## Point defects in crystals that contain molybdenum compared by maximum shift of a host atom and density of states near the Fermi level

Below are calculated values of maximum shift of a host atom and density of states near the Fermi level for 8 point defects in crystals that contain molybdenum. The calculations used PBEsol in the unnamed code.

| crystal | crystal structure | defect | max. shift of a host atom (Å) | DOS within 0.4 eV of the Fermi level (states/eV per atom) |
|---|---|---|---|---|
| CrMoCN | P-6m2 | C-on-N antisite, cell of 32 atoms | 0.013 | 0.4 |
| TiNb2MoSi8 | C222 | Si vacancy (next to 1 Mo, 3 Nb, 9 Si and 1 Ti), cell of 23 atoms | 0.173 | 0.4 |
| MoO3 | ReO3 type | Mo interstitial, cell of 33 atoms | 0.174 | 0.4 |
| Al2WMo5 | P-4m2 | W vacancy, cell of 31 atoms | 0.083 | 0.5 |
| Mo | bcc | Mo interstitial, cell of 33 atoms | 1.077 | 0.7 |
| TiMo8 | I4/mmm | Mo vacancy (next to 6 Mo and 2 Ti), cell of 26 atoms | 0.077 | 0.7 |
| Ru6WMo | P-6m2 | W-on-Ru antisite (site 1 of 2), cell of 24 atoms | 0.100 | 0.9 |
| OsMo3 | Pm-3n | Os-on-Mo antisite, cell of 32 atoms | 0.032 | 1.0 |

The density of states near the Fermi level and the maximum shift of a host atom show no clear relation in this table.